# Crystals that contain nickel, computed mean nearest-neighbour distance, density and formation energy

This table covers 12 crystals that contain nickel. The columns give mean nearest-neighbour distance, density and formation energy, calculated with MACE-MPA-0 in MACE.

| crystal | structure | mean nearest-neighbour distance (Å) | density (g/cm³) | formation energy (eV/atom) |
|---|---|---|---|---|
| NiMo | R-3m | 2.66 | 9.57 | 0.19 |
| MnFe7Ni5Ir | P4mm | 2.52 | 9.47 | -0.01 |
| CoNi3 | P6_3/mmc | 2.48 | 8.93 | 0.01 |
| CoNi3Cu4 | R3m | 2.50 | 8.92 | 0.04 |
| Ni2Cu | I4/mmm | 2.48 | 8.88 | 0.02 |
| Al2Ni9Ge | P4/mmm | 2.51 | 7.99 | -0.38 |
| Al2NiRh | P4/mmm | 2.54 | 6.99 | -0.87 |
| Ni3Si2Ge | Pmmn | 2.37 | 6.97 | -0.35 |
| NiIrSi4 | R-3m | 2.37 | 6.91 | -0.42 |
| Mg2Co3Ni3C2 | P-4m2 | 2.04 | 6.50 | -0.10 |
| CaNiH3 | cubic perovskite | 1.92 | 3.81 | -0.54 |
| CaNiPCl | I-4m2 | 2.53 | 3.22 | -0.73 |

A higher density mostly goes with a higher formation energy. Compare Al2NiRh and Mg2Co3Ni3C2. For Al2NiRh, the density is 6.99 g/cm³, for Mg2Co3Ni3C2 it is 6.50 g/cm³. So the density of Al2NiRh is higher. But the formation energy of Al2NiRh, -0.87 eV/atom, is lower than that of Mg2Co3Ni3C2, -0.10 eV/atom. 3 crystals contain cobalt. Their mean formation energy is -0.02 eV/atom. For the others it is -0.34 eV/atom. NiMo has the highest formation energy in the table, 0.19 eV/atom. The lowest formation energy belongs to Al2NiRh, with -0.87 eV/atom.